I calculated the mean nearest-neighbour distance and density of 17 crystals of four elements with PBE in CP2K, and the table below lists the results. I did not calculate the mean atomic mass. It comes from the chemical formula alone.

```
crystal             mean nearest-neighbour distance (Å)  mean atomic mass (u)  density (g/cm³)
ZrSnTeS3 (P1)                                    2.4872                    72             3.54
CaZrMoO6 (P312)                                  2.0099                    36             4.30
TiRu2BiO6 (R3)                                   2.0300                    55             7.61
YScAlN3 (Imm2)                                   2.1700                    34             4.77
ZrHfNb2O8 (Pmm2)                                 2.0566                    49             7.25
Hg2Pb2Te3Se (Cm)                                 2.8590                   160             7.25
CaHfO2F2 (R3m)                                   2.1582                    48             6.41
BaSrMn2O6 (Fm-3m)                                2.1237                    43             5.93
TiTaNb2C4 (P2/m)                                 2.2085                    58             8.79
Ba2ZrHfO6 (Fm-3m)                                2.2757                    64             7.07
In3BAs2P2 (R3m)                                  2.3908                    71             4.83
CsCrP2Se7 (C2)                                   2.4056                    73             3.74
CsSnI2Cl (P4/mmm)                                3.2441                   108             3.94
Cd4Hg3Te6Se (R3m)                                2.8395                   135             6.27
ScAlGa2O6 (P4/mmm)                               2.0152                    31             4.31
BaSrZr2S6 (P-6m2)                                2.7413                    60             3.89
GaInB2N4 (P-42m)                                 1.7633                    33             5.73
```

There is a tendency for the mean atomic mass to be higher in crystals whose mean nearest-neighbour distance is larger, but it does not hold for every pair. Compare YScAlN3 with TiRu2BiO6: the first has the larger mean nearest-neighbour distance (2.1700 Å against 2.0300 Å) and still the lower mean atomic mass (34 u against 55 u). Of all entries, CsSnI2Cl comes out with the largest mean nearest-neighbour distance (3.2441 Å), while GaInB2N4 has the smallest (1.7633 Å).

Some of these crystals exist only on paper, and calculations like these do not show which of them can be made.